Listed below are 10 crystals of space group P4/mmm that contain sulfur together with their elastic constant C13, longitudinal speed of sound and elastic constant C11. The values come from PBEsol calculations performed in the unnamed code.

```
crystal       C13 (GPa)  longitudinal speed of sound (km/s)  C11 (GPa)
HgPbSeS              36                               3.233       83.8
Sn2Pb2TeSe2S         11                               3.537       88.5
CdPbSeS              27                               3.691       93.8
ZnPbSeS              31                               3.815       91.6
MgPbSeS              19                               4.213      101.5
LaSc2S4I             34                               4.668       89.0
LaSc2S4Br            36                               4.946       92.4
LaSc2S4Cl            38                               5.251       95.7
SnSF2                 1                               5.282      178.4
HfSF2                14                               5.708      249.3
```

A higher longitudinal speed of sound usually goes with a higher elastic constant C11 in this table. The trend does not hold for LaSc2S4I and CdPbSeS. Although the longitudinal speed of sound of LaSc2S4I is higher (4.668 km/s compared with 3.691 km/s), its elastic constant C11 of 89.0 GPa is lower than the 93.8 GPa of CdPbSeS. Of all entries, HfSF2 shows the highest longitudinal speed of sound (5.708 km/s). At the other end stands HgPbSeS, with 3.233 km/s. Going down the group, the longitudinal speed of sound falls with every step (LaSc2S4Cl 5.251 km/s, LaSc2S4Br 4.946 km/s, LaSc2S4I 4.668 km/s).